Calculations with rigid-ion Morse in LAMMPS supplied the surface energy and mean nearest-neighbour distance shown here for 8 films that contain oxygen.

| crystal | crystal structure | film | surface energy (J/m²) | mean nearest-neighbour distance (Å) |
|---|---|---|---|---|
| BaO(001) | rock salt | 16.8 Å | 0.576 | 2.75 |
| CoO(001) | rock salt | 16.7 Å | 1.000 | 2.12 |
| ZnSnO3(001) | C2/m | 12.0 Å | 1.065 | 1.96 |
| Sr2TiO4(100) | I4/mmm | 7.7 Å | 1.075 | 2.11 |
| ScAlO3(001) | C2/m | 6.4 Å | 1.278 | 1.90 |
| MgSiO3(001) | C2/m | 16.7 Å | 1.585 | 1.68 |
| TiSnO4(100) | I-4m2 | 3.9 Å | 1.590 | 1.89 |
| ZrGeO4(100) | Cmmm | 9.9 Å | 2.332 | 1.91 |

At 2.332 J/m², the surface energy of ZrGeO4(100) is the highest listed. BaO(001) sits at the other end with 0.576 J/m². Mean nearest-neighbour distance and surface energy tend to move in opposite directions here: where the mean nearest-neighbour distance is larger, the surface energy is usually lower. Consider ZrGeO4(100) and MgSiO3(001). Although the mean nearest-neighbour distance of ZrGeO4(100) is larger (1.91 Å against 1.68 Å), its surface energy is higher: 2.332 J/m² against 1.585 J/m². For ScAlO3(001) and ZrGeO4(100), the mean nearest-neighbour distance hardly differs (1.90 Å against 1.91 Å), while the surface energy does (1.278 J/m² against 2.332 J/m²).